For 18 phosphorus vacancies, maximum shift of a host atom and outward shift of the neighbours were calculated with SevenNet 0.13.0 at the SevenNet-0 level, and the results are collected below.

| crystal | crystal structure | defect | max. shift of a host atom (Å) | mean outward shift of neighbours (Å) |
|---|---|---|---|---|
| TaNb3P4 | Pmm2 | P vacancy (site 2 of 4), cell of 31 atoms | 0.05 | 0.0 |
| Al2AsP | Cm | P vacancy (site 1 of 3), cell of 35 atoms | 0.42 | -0.3 |
| Al5As2P3 | R3m | P vacancy (site 3 of 3), cell of 29 atoms | 0.53 | -0.3 |
| AlGa2In2P5 | R3m | P vacancy (site 4 of 5), cell of 29 atoms | 0.39 | -0.3 |
| LiZnP | half-Heusler | P vacancy, cell of 23 atoms | 0.13 | 0.0 |
| AlIn5Sb2P4 | P3m1 | P vacancy (site 1 of 4), cell of 35 atoms | 1.50 | -0.4 |
| In2SbP | R3m | P vacancy, cell of 27 atoms | 1.69 | -0.4 |
| NbPO5 | P4/nmm | P vacancy, cell of 27 atoms | 0.93 | -0.4 |
| TaWMo4P6 | Pmm2 | P vacancy (site 3 of 4), cell of 23 atoms | 0.16 | 0.0 |
| AlGa5As2P4 | P3m1 | P vacancy (site 4 of 4), cell of 35 atoms | 0.32 | -0.2 |
| AlGa4In2P7 | Imm2 | P vacancy (site 4 of 7), cell of 27 atoms | 0.96 | -0.3 |
| In4AsP3 | R3m | P vacancy (site 1 of 3), cell of 31 atoms | 0.59 | -0.3 |
| WP | WC type | P vacancy, cell of 35 atoms | 0.37 | -0.2 |
| Y2PCl3 | P4/mmm | P vacancy, cell of 23 atoms | 0.17 | 0.2 |
| AlP | zinc blende | P vacancy, cell of 53 atoms | 0.35 | -0.3 |
| InBP2 | R3m | P vacancy (4-fold site), cell of 27 atoms | 0.55 | 0.5 |
| CaFe2AsP | I4mm | P vacancy, cell of 24 atoms | 0.08 | 0.0 |
| Al6AsP5 | P3m1 | P vacancy (site 2 of 5), cell of 47 atoms | 0.79 | -0.3 |

Crystals with a larger outward shift of the neighbours mostly have a smaller maximum shift of a host atom, though not in every case. For the P vacancy in InBP2 and the P vacancy in AlGa5As2P4, things go the other way: the P vacancy in InBP2 leads in outward shift of the neighbours with 0.5 Å against -0.2 Å, but its maximum shift of a host atom is larger, at 0.55 Å compared with 0.32 Å. Ranked by maximum shift of a host atom, the P vacancy in In2SbP stands at the top with 1.69 Å and the P vacancy in TaNb3P4 at the bottom with 0.05 Å.